This brief covers 8 crystals of space group P3m1 that contain tellurium. Their density of states near the Fermi level, density and lattice parameter a were calculated with rev-vdW-DF2, run in Quantum ESPRESSO 7.5. The mean atomic mass column follows directly from each formula and was not calculated.

| crystal | mean atomic mass (u) | DOS within 0.2 eV of the Fermi level (states/eV per atom) | density (g/cm³) | a (Å) |
|---|---|---|---|---|
| NbMoTe2SeS | 93 | 0.6 | 6.7 | 3.4605 |
| GeTe | 100 | 0.1 | 5.5 | 3.9750 |
| TiTaTe2Se2 | 107 | 0.7 | 7.1 | 3.5811 |
| GaGe2SbTe5 | 108 | 0.3 | 6.4 | 4.1944 |
| ZrGe2PbTe5 | 120 | 0.2 | 6.5 | 4.1326 |
| Ge2SnPbTe5 | 123 | 0.5 | 6.7 | 4.2806 |
| WSnTe3Se | 127 | 0.4 | 7.7 | 3.6185 |
| AuPb2SbTe5 | 152 | 0.7 | 8.1 | 4.3667 |

As a tendency, a larger lattice parameter a goes with a higher mean atomic mass. For GaGe2SbTe5 and WSnTe3Se the order is different: GaGe2SbTe5 has the larger lattice parameter a (4.1944 Å versus 3.6185 Å), while its mean atomic mass (108 u) is lower than that of WSnTe3Se (127 u).